## A look at minimum direct gap, electron affinity and ionisation energy in films with (100) faces

Here 18 films with (100) faces are set side by side by their minimum direct gap, electron affinity and ionisation energy. Every value was computed with PBE using VASP.

| crystal | crystal structure | film | minimum direct gap (eV) | electron affinity (eV) | ionisation energy (eV) |
|---|---|---|---|---|---|
| Mg6SiGeSn(100) | Imm2 | 4.6 Å | 0.47 | 3.337 | 3.8 |
| Zn2CdO3(100) | Cmc2_1 | 15.4 Å | 0.72 | 5.549 | 6.3 |
| Al3Sb2P(100) | I-4m2 | 8.5 Å | 0.86 | 4.157 | 4.8 |
| AlIn2SbAs2(100) | Imm2 | 8.7 Å | 0.90 | 3.952 | 4.9 |
| YZnAsO(100) | P4/nmm | 7.9 Å | 0.95 | 2.701 | 3.6 |
| LaAgSO(100) | P4/nmm | 16.4 Å | 1.12 | 2.889 | 4.0 |
| Si4GeSn(100) | Imm2 | 6.0 Å, H-capped | 1.12 | 3.465 | 4.6 |
| Sc3AlIn2N6(100) | C2/m | 20.3 Å | 1.75 | 2.360 | 3.8 |
| ScInO3(100) | C2/m | 17.5 Å | 2.09 | 4.143 | 6.1 |
| MgSiN2(100) | Pna2_1 | 5.3 Å | 2.33 | 2.536 | 4.8 |
| Zr2SiSnO8(100) | I-4m2 | 6.8 Å | 2.38 | 4.788 | 7.2 |
| Mg3ZnO4(100) | – | 8 Å, Mg at the surface | 2.71 | 2.522 | 4.8 |
| Sr2HfTiO6(100) | I4/m | 11.3 Å | 2.96 | 3.142 | 6.1 |
| GaPO4(100) | I-4 | 10.0 Å | 3.13 | 5.298 | 8.4 |
| ZrHfTi2O8(100) | I-4m2 | 6.8 Å | 3.23 | 4.011 | 7.1 |
| SiO2(100) | rutile | 19.0 Å | 4.43 | 3.925 | 8.4 |
| MgZnF4(100) | P-42_1m | 9.5 Å | 4.54 | 4.373 | 8.9 |
| BaClF(100) | P4/nmm | 8.9 Å | 5.14 | 1.256 | 6.4 |

Mg6SiGeSn(100) has the smallest minimum direct gap in the table (0.47 eV), and BaClF(100) the largest (5.14 eV). Broadly speaking, a higher ionisation energy goes hand in hand with a larger minimum direct gap in this table.

Zn2CdO3(100) and Sc3AlIn2N6(100) go against the tendency: Zn2CdO3(100) has the higher ionisation energy of the two (6.3 eV against 3.8 eV), while its minimum direct gap is smaller (0.72 eV against 1.75 eV). Another counterexample comes from GaPO4(100) and BaClF(100). Although GaPO4(100) has a higher ionisation energy (8.4 eV versus 6.4 eV), its minimum direct gap is smaller than that of BaClF(100), at 3.13 eV against 5.14 eV. Averaged over the 3 crystals that contain aluminium, the minimum direct gap comes to 1.17 eV. The remaining crystals average 2.49 eV.